Calculated ionisation energy, electron affinity and minimum direct gap of films that contain scandium

We calculated the ionisation energy, electron affinity and minimum direct gap of 10 films that contain scandium with PBEsol, using Quantum ESPRESSO 7.5, and collected the results in the table below.

| crystal | crystal structure | film | ionisation energy (eV) | electron affinity (eV) | minimum direct gap (eV) |
|---|---|---|---|---|---|
| ScIn2Cu3O6(010) | C2/m | 14.8 Å | 4.367 | 3.7 | 0.671 |
| ScInCu2O4(010) | C2/m | 8.1 Å | 4.396 | 3.6 | 0.808 |
| Sc5Al3B2N10(11-20) | – | 8 Å, B at the surface | 3.737 | 3.1 | 0.968 |
| Sc4InN5(010) | Immm | 4.5 Å | 3.901 | 2.9 | 1.009 |
| YScN2(11-20) | – | 8 Å, Sc at the surface | 3.044 | 1.8 | 1.222 |
| Sc2GaN3(110) | I4/mmm | 6.6 Å | 3.936 | 2.7 | 1.260 |
| ScGaN2(11-20) | R3m | 5.0 Å | 4.314 | 3.1 | 1.387 |
| Y2ScAlN4(11-20) | – | 8 Å, Al at the surface | 3.485 | 2.0 | 1.499 |
| ScAl2N3(10-10) | – | 8 Å, Sc at the surface | 3.678 | 1.9 | 1.833 |
| YScIn2N4(010) | – | 9 Å, Y at the surface | 3.540 | 2.1 | 1.986 |

There is a tendency for a larger electron affinity to come with a smaller minimum direct gap, with some exceptions. For YScIn2N4(010) against YScN2(11-20) it works the other way: the larger electron affinity belongs to YScIn2N4(010) (2.1 eV against 1.8 eV), but the minimum direct gap of YScIn2N4(010) is larger (1.986 eV against 1.222 eV). Looking at the minimum direct gap, YScIn2N4(010) comes out on top with 1.986 eV, and ScIn2Cu3O6(010) comes last with 0.671 eV.